### Computed density, band gap and volume per atom for a set of crystals of space group R3m that contain oxygen

I calculated the density, band gap and volume per atom of 6 crystals of space group R3m that contain oxygen with LDA, using GPAW, and the values are collected below. Unlike the other columns, the mean atomic mass follows directly from the formula.

| crystal | mean atomic mass (u) | density (g/cm³) | band gap (eV) | volume per atom (Å³) |
|---|---|---|---|---|
| CdCu2O4 | 43.4 | 6.64 | 0.00 | 10.842 |
| SrTiO3 | 36.7 | 5.29 | 1.88 | 11.518 |
| GaInO3 | 46.5 | 6.58 | 0.55 | 11.736 |
| LuGaO3 | 58.5 | 7.95 | 1.45 | 12.220 |
| SrHfO3 | 62.8 | 7.72 | 3.75 | 13.515 |
| SrZrO3 | 45.4 | 5.51 | 3.54 | 13.660 |

Broadly, the volume per atom rises with the band gap across the table, though not in every case. This does not hold for SrTiO3 and GaInO3. With 1.88 eV against 0.55 eV, SrTiO3 has the larger band gap, yet its volume per atom is smaller: 11.518 Å³ against 11.736 Å³. Averaged over the 3 crystals that contain strontium, the band gap is 3.06 eV, against 0.67 eV for the rest. The series SrTiO3 1.88 eV, SrZrO3 3.54 eV, SrHfO3 3.75 eV changes a single element down its group, and the band gap rises step by step.